Below are 14 films that contain nickel. For each one, SIESTA calculations at the PBEsol level give the density of states near the Fermi level, work function and net spin moment per atom shown. You start from structures that were already relaxed with PBE.

| crystal | crystal structure | film | DOS within 0.2 eV of the Fermi level (states/eV per atom) | work function (eV) | net moment per atom (μB) |
|---|---|---|---|---|---|
| MnNiSb(110) | half-Heusler | 4.2 Å | 0.679 | 4.229 | 1.3 |
| Al6Co5Ni5Cu4(110) | – | 10 Å, Cu at the surface | 0.757 | 4.656 | 0.1 |
| BaCoNiAs2(100) | I-4m2 | 4.0 Å | 0.785 | 4.217 | 0.2 |
| CrNiTe2(010) | Imm2 | 5.7 Å | 0.847 | 4.571 | 0.9 |
| FeNi(101) | P4/mmm | 8.2 Å | 0.900 | 4.824 | 1.7 |
| CoNi2Cu3(110) | Pmmm | 4.1 Å | 0.950 | 5.022 | 0.5 |
| Fe2Ni3(100) | C2/m | 7.2 Å | 1.123 | 4.207 | 1.5 |
| FeNi3(100) | I4/mmm | 5.3 Å | 1.244 | 4.559 | 1.3 |
| MnNi3(111) | Cu3Au type | 6.2 Å | 1.323 | 4.660 | 1.3 |
| CoNiRu(11-20) | P3m1 | 6.5 Å | 1.538 | 4.324 | 0.8 |
| VNi2(010) | Immm | 3.6 Å | 1.544 | 4.241 | 0.6 |
| Ni3Pd2(001) | Immm | 20.3 Å | 1.767 | 4.576 | 0.6 |
| Ni3Pt2(100) | C2/m | 3.7 Å | 1.919 | 5.137 | 0.7 |
| Ni3Pt(100) | C2/m | 4.2 Å | 1.949 | 5.292 | 0.7 |

The net spin moment per atom ranges from 0.1 μB for Al6Co5Ni5Cu4(110) up to 1.7 μB for FeNi(101). The net spin moment per atom goes up and down with no clear dependence on the work function. Fe2Ni3(100) and VNi2(010) have nearly the same work function (4.207 eV and 4.241 eV) but clearly different net spin moments per atom: 1.5 μB and 0.6 μB.